We calculated the refractive index and band gap of 13 crystals of space group C2 with r2SCAN in the unnamed code. The table gives the values.

| crystal | long-wavelength refractive index | band gap (eV) |
|---|---|---|
| Al2Ga4PN5 | 2.5 | 1.429 |
| Al4GaInAs2P4 | 2.9 | 1.763 |
| Be2Cd2Te3Se | 2.7 | 2.016 |
| Sn2SeS3 | 2.3 | 2.129 |
| GeSn3S8 | 2.3 | 2.454 |
| MgZn3Se2S2 | 2.3 | 2.533 |
| Ge2SeS3 | 2.4 | 2.588 |
| Mg3ZnTe2Se2 | 2.3 | 2.638 |
| Lu4S5O | 2.4 | 2.744 |
| Li2Ga2SeS3 | 2.2 | 3.351 |
| Ge3SnO8 | 1.7 | 3.518 |
| Ti2SiGeO8 | 1.6 | 4.579 |
| Ga3AsP2O12 | 1.6 | 4.653 |

Among the crystals in the table, 4 contain oxygen. Their mean refractive index came to 1.8, while the remaining crystals averaged 2.4. Crystals with a larger band gap mostly had a lower refractive index. Ge2SeS3 did not follow this tendency. Its band gap was larger than that of Sn2SeS3 (2.588 eV against 2.129 eV), yet its refractive index was higher, at 2.4 against 2.3.